## Values of band gap, mean nearest-neighbour distance and ionisation energy for films with (010) faces that contain oxygen

In the following table, 8 films with (010) faces that contain oxygen are compared by their band gap, mean nearest-neighbour distance and ionisation energy, as calculated with r2SCAN in the unnamed code.

| crystal | crystal structure | film | band gap (eV) | mean nearest-neighbour distance (Å) | ionisation energy (eV) |
|---|---|---|---|---|---|
| ZrGeO4(010) | Cmmm | 6.7 Å | 2.4 | 1.90 | 7.8 |
| PbO2(010) | Pbcn | 14.8 Å | 0.4 | 2.12 | 7.6 |
| NbGaO4(010) | Cmmm | 6.7 Å | 3.4 | 1.92 | 7.6 |
| KClO3(010) | P2_1/m | 14.0 Å | 5.7 | 1.74 | 6.9 |
| ThTi2O6(010) | C2/m | 5.7 Å | 3.3 | 1.89 | 6.3 |
| Ta2O5(010) | Pmmn | 13.1 Å | 1.6 | 1.91 | 5.9 |
| ZrO2(010) | P2_1/c | 13.1 Å | 2.5 | 2.05 | 3.7 |
| Na2LiRh3O6(010) | C2/m | 9.4 Å | 0.2 | 2.05 | 3.6 |

Crystals with a larger band gap generally have a smaller mean nearest-neighbour distance. Against this tendency, the mean nearest-neighbour distance of NbGaO4(010) is larger than that of ZrGeO4(010), 1.92 Å as opposed to 1.90 Å, even though NbGaO4(010) has the larger band gap of the two (3.4 eV as opposed to 2.4 eV).

The comparison of ZrO2(010) with Ta2O5(010) also runs against the tendency. With a band gap of 2.5 eV, compared with 1.6 eV for Ta2O5(010), ZrO2(010) has the larger band gap of the two, but its mean nearest-neighbour distance is larger: 2.05 Å against 1.91 Å. Values of the band gap extend from 5.7 eV in the case of KClO3(010) to 0.2 eV in the case of Na2LiRh3O6(010).